Calculated density and bulk modulus of crystals that contain carbon

Table 1 lists the density and bulk modulus of 7 crystals that contain carbon, calculated at the SevenNet-0 level with SevenNet. The mean atomic mass is not a calculated quantity but follows directly from the chemical formula.

| crystal | structure | density (g/cm³) | mean atomic mass (u) | bulk modulus (GPa) |
|---|---|---|---|---|
| TaC | NiAs type | 13.6 | 96.5 | 268.9 |
| ZrHf2CN | R3m | 10.5 | 94.8 | 179.0 |
| Si3C | R3m | 2.8 | 24.1 | 105.1 |
| TaC | WC type | 13.8 | 96.5 | 278.4 |
| Hf2TiC3 | P-3m1 | 10.3 | 73.5 | 247.3 |
| TaNbCN | P3m1 | 11.1 | 75.0 | 273.3 |
| Mn6AlGaC2 | P4/mmm | 6.7 | 45.0 | 147.3 |

TaC (WC type) shows the highest bulk modulus in the set, 278.4 GPa, and Si3C the lowest, 105.1 GPa. Across the table, density and bulk modulus broadly rise together. For TaC (NiAs type) and TaNbCN, the trend does not hold: the density is 13.6 g/cm³ for TaC (NiAs type) and 11.1 g/cm³ for TaNbCN, whereas the bulk modulus is 268.9 GPa and 273.3 GPa, respectively, so the bulk modulus of TaC (NiAs type) is lower. Averaged over the 3 crystals that contain tantalum, the bulk modulus is 273.5 GPa. The remaining ones average 169.7 GPa.